Below are PBEsol results for 16 films with (001) faces. The calculations were run in GPAW and give the mean nearest-neighbour distance and work function of each crystal.

| crystal | crystal structure | film | mean nearest-neighbour distance (Å) | work function (eV) |
|---|---|---|---|---|
| YS(001) | rock salt | 5.5 Å | 2.727 | 2.73 |
| CaSi(001) | Cmcm | 9.7 Å | 2.731 | 3.44 |
| Mo2C(001) | Pbcn | 10.4 Å | 2.070 | 3.72 |
| NbC(001) | rock salt | 11.1 Å | 2.168 | 3.78 |
| Zr2Ag(001) | I4/mmm | 17.9 Å | 2.965 | 3.85 |
| In(001) | I4/mmm | 15.7 Å | 3.251 | 4.00 |
| ReTe2(001) | Pa-3 | 6.5 Å | 2.678 | 4.01 |
| Zr2Hf3C5(001) | – | 12 Å, Zr at the surface | 2.273 | 4.06 |
| HfC(001) | rock salt | 9.2 Å | 2.261 | 4.07 |
| TiGe2(001) | Fddd | 10.9 Å | 2.613 | 4.12 |
| HfMo2Si6(001) | C222 | 19.5 Å | 2.536 | 4.30 |
| Ge2Pb(001) | – | 7 Å, Ge at the surface | 2.956 | 4.31 |
| LiCdAgSn2(001) | – | 10 Å, Cd at the surface | 2.765 | 4.39 |
| MoGeAs(001) | – | 8 Å, As at the surface | 2.683 | 4.81 |
| IrO2(001) | rutile | 4.7 Å | 1.895 | 4.83 |
| NiRuSiGe(001) | P2_1 | 4.7 Å | 2.307 | 4.89 |

The work function of NiRuSiGe(001) is the largest in this set, at 4.89 eV. At the other end, YS(001) has a work function of 2.73 eV. No clear trend links the mean nearest-neighbour distance to the work function here. In mean nearest-neighbour distance, YS(001) and LiCdAgSn2(001) are almost the same, with 2.727 Å and 2.765 Å. In work function, they differ markedly, with 2.73 eV and 4.39 eV.